Calculated with MACE-MPA-0 in MACE 0.3.16, the Young's modulus and elastic constant C11 of 11 crystals of two elements are collected in the table below.

| crystal | structure | Young's modulus (GPa) | C11 (GPa) |
|---|---|---|---|
| MgCl2 | I-42d | 8.88 | 9 |
| Ba2Te3 | I4_1md | 31.81 | 59 |
| Ge4Pb | I-4m2 | 55.69 | 84 |
| Ge3Sn | P-6m2 | 72.74 | 101 |
| Si2Ge | I-4m2 | 112.70 | 147 |
| SnO2 | Fd-3m | 113.97 | 110 |
| Fe2Pd | I4/mmm | 135.71 | 240 |
| V4Pd5 | I4/mmm | 159.21 | 246 |
| Ni5Pd3 | I4/mmm | 210.59 | 305 |
| TaSi | rock salt | 237.47 | 440 |
| CoSi | P2_13 | 338.08 | 421 |

TaSi has the highest elastic constant C11, 440 GPa, while MgCl2 has the lowest, 9 GPa. In most pairs, the crystal with the higher elastic constant C11 also has the higher Young's modulus. The tendency fails for Si2Ge and SnO2. Although Si2Ge has the higher elastic constant C11, 147 GPa against 110 GPa, its Young's modulus of 112.70 GPa is lower than the 113.97 GPa of SnO2. Averaged over the 3 crystals that contain silicon, the elastic constant C11 is 336 GPa, against 144 GPa for the rest.